Listed here are 7 crystals of four elements together with their volume per atom, density of states near the Fermi level and density, each value having been calculated at the LDA level in Quantum ESPRESSO 7.5.

| crystal | structure | volume per atom (Å³) | DOS within 0.2 eV of the Fermi level (states/eV per atom) | density (g/cm³) |
|---|---|---|---|---|
| Zr2TiNbN4 | P-6m2 | 10.600 | 0.40 | 7.427 |
| HfTiVO6 | P3m1 | 9.228 | 0.31 | 7.463 |
| Zr2HfMoN4 | Pmm2 | 10.988 | 0.38 | 9.689 |
| Co2PdPtO4 | C2/m | 9.797 | 0.16 | 10.241 |
| TiTaCN | P4/mmm | 9.970 | 0.33 | 10.611 |
| NbWCN | P4/mmm | 10.264 | 0.54 | 12.245 |
| MnAu3B2C2 | P-6m2 | 11.453 | 0.49 | 12.532 |

- At the upper end of the range of volumes per atom stands MnAu3B2C2 with 11.453 Å³, and at the lower end HfTiVO6 with 9.228 Å³.
- As a rule, those crystals whose density of states near the Fermi level is higher also have a volume per atom that is larger.
- An exception is NbWCN compared with Zr2HfMoN4. Its density of states near the Fermi level is higher: 0.54 states/eV per atom versus 0.38 states/eV per atom. Its volume per atom is smaller: 10.264 Å³ versus 10.988 Å³.